We start from a table of 12 point defects in crystals that contain selenium. The columns give the defect formation energy and gap between filled and empty levels, which were obtained from r2SCAN+D3(BJ) calculations run in GPAW.

\begin{tabular}{lrrrr}
\hline
crystal & crystal structure & defect & defect formation energy (eV) & gap between filled and empty levels (eV) \\
\hline
HfPtSnSe6 & P3m1 & Sn-on-Se antisite (site 5 of 6), cell of 36 atoms & 1.742 & 0.000 \\
W2SeS3 & P3m1 & H interstitial, cell of 25 atoms & 1.527 & 0.000 \\
SbSeI & Pnma & I interstitial, cell of 25 atoms & 2.349 & 0.000 \\
SnSe2 & CdI2 type & H interstitial, cell of 28 atoms & 0.831 & 0.000 \\
Ga4Te3Se & P3m1 & Ga vacancy (site 2 of 4), cell of 31 atoms & 2.236 & 0.000 \\
Mo4TeSeS6 & Cm & Mo vacancy (site 4 of 4), cell of 23 atoms & 5.079 & 0.015 \\
BiSb3Te3Se3 & R3m & Te vacancy (site 3 of 3), cell of 29 atoms & 1.711 & 0.229 \\
Ga2TeSe & P6\_3mc & Te vacancy, cell of 31 atoms & 2.642 & 0.231 \\
Ga7InTe3Se5 & P3m1 & Te-on-Se antisite (site 1 of 5), cell of 48 atoms & 0.434 & 0.673 \\
SnSeS & P3m1 & S-on-Sn antisite (site 3 of 4), cell of 36 atoms & 2.421 & 0.939 \\
GaInSe2 & P3m1 & Ga-on-In antisite (site 3 of 3), cell of 36 atoms & -0.118 & 0.968 \\
Sn4SeS7 & Cm & Se-on-Sn antisite (site 3 of 4), cell of 24 atoms & 2.670 & 1.271 \\
\hline
\end{tabular}

Reading down the defect formation energy column, the Mo vacancy in Mo4TeSeS6 has the highest value at 5.079 eV, and the Ga-on-In antisite in GaInSe2 has the lowest at -0.118 eV. Comparing defect formation energy with gap between filled and empty levels, we find no clear relation between the two in this table. These are neutral defects, and the energies count atoms as exchanged with the pure elements.